Formation energy and Drude plasma energy of crystals of two elements

Below are formation energy and Drude plasma energy for 10 crystals of two elements. All numbers come from optB88-vdW calculations run in VASP 6.6.1.

| crystal | structure | formation energy (eV/atom) | Drude plasma energy (eV) |
|---|---|---|---|
| TiC | rock salt | −0.976 | 3.510 |
| NbIr | P4/mmm | −0.572 | 7.750 |
| NbRh | P4/mmm | −0.436 | 7.498 |
| TiAl | P4/mmm | −0.420 | 4.813 |
| NbMo | CsCl type | −0.132 | 8.324 |
| TiMo | CsCl type | −0.068 | 8.419 |
| WMo | CsCl type | −0.014 | 7.504 |
| ZrMo | CsCl type | 0.038 | 8.383 |
| Cu2Rh | CdI2 type | 0.038 | 6.575 |
| Cu2Ir | CdI2 type | 0.059 | 6.586 |

For these entries, Drude plasma energy and formation energy appear unrelated. The Drude plasma energy hardly separates NbRh (7.498 eV) from WMo (7.504 eV), yet the formation energy does: −0.436 eV/atom against −0.014 eV/atom.